For 10 crystals of space group P-3m1 I give here the densities of states near the Fermi level. The values come from my own calculations with WC, run in SIESTA. The structures used here had been relaxed beforehand with PBEsol, not with the method of the calculations themselves. The mean atomic mass in the table is not a result of the calculations. It follows directly from the formula.

| crystal | mean atomic mass (u) | DOS within 0.2 eV of the Fermi level (states/eV per atom) |
|---|---|---|
| Ti4Al2CN | 33.9 | 0.45 |
| FeCo2Si6 | 38.0 | 0.52 |
| Al3Ni2 | 39.7 | 0.26 |
| Zr2TiN3 | 45.4 | 0.33 |
| Ba2TiNbS6 | 60.8 | 0.11 |
| TaMo3N4 | 65.6 | 0.35 |
| LaMg2Ge2 | 66.6 | 0.53 |
| TaMoN2 | 76.2 | 0.38 |
| HfTa2C3 | 96.1 | 0.27 |
| LaCd2Ge2 | 101.8 | 0.46 |

No crystal here exceeds the density of states near the Fermi level of LaMg2Ge2, which is 0.53 states/eV per atom, and none falls below that of Ba2TiNbS6, which is 0.11 states/eV per atom. The mean atomic mass does not follow the density of states near the Fermi level in any clear way here. With densities of states near the Fermi level of 0.52 states/eV per atom and 0.53 states/eV per atom, FeCo2Si6 and LaMg2Ge2 are almost alike in this respect. Their mean atomic masses, 38.0 u and 66.6 u, are not.